### Crystals of space group R32 and their elastic constant C44 and volume per atom

This section reports the elastic constant C44 and volume per atom of 18 crystals of space group R32. The values were computed at the SevenNet-0 level using SevenNet 0.13.0. The column of mean atomic masses is derived from the formula, not from the calculations. Not all of these crystals are necessarily possible to make. Calculations of this kind cannot show this, and some crystals exist only on paper.

| crystal | mean atomic mass (u) | C44 (GPa) | volume per atom (Å³) |
|---|---|---|---|
| Ba3Cd3SiGe2 | 102.5 | 12 | 31.438 |
| Ba3Cu3SiGe2 | 86.2 | 17 | 26.588 |
| Sr3LaSi8 | 52.2 | 2 | 23.242 |
| Sr3EuSi8 | 53.3 | 5 | 23.128 |
| RbZn2BCl2O3 | 38.4 | 5 | 22.523 |
| Ti3Nb3Bi2 | 105.0 | 32 | 19.129 |
| SrY2B2O7 | 33.3 | 7 | 18.738 |
| LuYO3 | 62.4 | 69 | 14.294 |
| Co2Ru3Mo3 | 88.6 | 101 | 13.847 |
| CdSnO3 | 55.8 | 46 | 13.524 |
| GaBiO3 | 65.3 | 35 | 13.253 |
| ZnSnO3 | 46.4 | 39 | 11.898 |
| Co5Pd | 66.8 | 51 | 11.783 |
| YAlO3 | 32.8 | 71 | 11.699 |
| AlInO3 | 38.0 | 69 | 10.913 |
| MgGeO3 | 29.0 | 84 | 9.973 |
| TiAlO3 | 24.6 | 98 | 9.713 |
| ZnSiO3 | 28.3 | 68 | 9.155 |

A higher elastic constant C44 usually goes together with a smaller volume per atom in this table. The tendency does not hold for Co2Ru3Mo3 and ZnSiO3: Co2Ru3Mo3 has the higher elastic constant C44, 101 GPa against 68 GPa, but a larger volume per atom, 13.847 Å³ against 9.155 Å³. Averaged over the 3 crystals that contain strontium, the elastic constant C44 is 5 GPa. The remaining crystals average 53 GPa. The elastic constant C44 ranges from 2 GPa for Sr3LaSi8 to 101 GPa for Co2Ru3Mo3.